Defect formation energy and gap between filled and empty levels of point defects in crystals that contain silicon: calculated values

Calculations with PBE in VASP 6.6.1 provided the defect formation energy and gap between filled and empty levels of the 15 point defects in crystals that contain silicon collected in the following table.

| crystal | crystal structure | defect | defect formation energy (eV) | gap between filled and empty levels (eV) |
|---|---|---|---|---|
| Si4Ge | R-3m | Si vacancy (site 2 of 4), cell of 29 atoms | 3.58 | 0.00 |
| Si4Ge5Sn | Cm | Ge vacancy (site 3 of 5), cell of 29 atoms | 1.97 | 0.00 |
| SiGe5 | Imm2 | Si vacancy, cell of 29 atoms | 2.47 | 0.00 |
| SiGe | I-4m2 | Cu interstitial, cell of 31 atoms | 1.56 | 0.00 |
| Ru2SiGe | P2_1 | Si vacancy, cell of 31 atoms | 2.88 | 0.00 |
| Si13Ge3 | Cm | Ge vacancy (site 1 of 3), cell of 31 atoms | 3.44 | 0.00 |
| Si11Ge | P3m1 | Ge interstitial, cell of 37 atoms | 2.81 | 0.00 |
| Si | Ia-3 | Si vacancy, cell of 31 atoms | 1.89 | 0.00 |
| Si2GeN4 | P2_1/m | Si vacancy (site 2 of 2), cell of 27 atoms | 11.18 | 0.00 |
| Si4Ge3Sn | R3m | Si-on-Ge antisite (site 2 of 3), cell of 32 atoms | 0.08 | 0.13 |
| SiGe3 | R-3m | Ge-on-Si antisite, cell of 32 atoms | -0.06 | 0.18 |
| Si3Sn2C5 | Cm | Si-on-Sn antisite (site 1 of 2), cell of 30 atoms | -2.05 | 1.21 |
| Mg2SiO4 | spinel | O vacancy, cell of 55 atoms | 6.23 | 3.02 |
| TiSi2O6 | C2 | Si-on-Ti antisite, cell of 36 atoms | 0.87 | 4.09 |
| SiO2 | P4_2/mnm | O interstitial, −3.6% biaxial strain in the (001) plane, cell of 25 atoms | 9.96 | 5.29 |

The defect formation energy ranges from -2.05 eV for the Si-on-Sn antisite in Si3Sn2C5 to 11.18 eV for the Si vacancy in Si2GeN4. No evident connection between the gap between filled and empty levels and the defect formation energy can be discerned in these data. Taken as a group, the 3 crystals that contain tin reach a mean defect formation energy of 0.00 eV. The mean for the rest of the table is 3.90 eV. The defects are neutral, and their energies correspond to the exchange of atoms with the elements in their pure form.